## Shear modulus, effective hole mass and electronic permittivity for a set of crystals of space group P3m1 that contain iodine

The following table contains calculated values of the shear modulus, effective hole mass and electronic permittivity for 10 crystals of space group P3m1 that contain iodine. The calculations were carried out in VASP with PBE+D3(BJ).

```
crystal,shear modulus (GPa),hole mass (mₑ),electronic relative permittivity
Be2AsI,23,0.418,6.650
Sn2I3Br,7,1.105,6.490
ZrHf3P4I4,24,1.052,11.570
Pb2I3Br,6,1.093,5.828
Zr3HfP4I4,24,1.050,12.219
HfAsI,24,1.132,12.256
Mg2IBr3,12,0.581,3.700
Ca2I3Br,8,0.762,3.728
Mg4I7Br,10,0.694,4.236
Sr2I3Br,6,0.762,3.461
```

A mean shear modulus of 8 GPa is found for the 6 crystals that contain bromine, compared with 24 GPa for the rest. Crystals with a higher shear modulus mostly have a higher electronic permittivity as well. This does not hold for Mg2IBr3 and Sn2I3Br. The shear modulus of Mg2IBr3 is higher (12 GPa against 7 GPa), but its electronic permittivity is lower (3.700 against 6.490).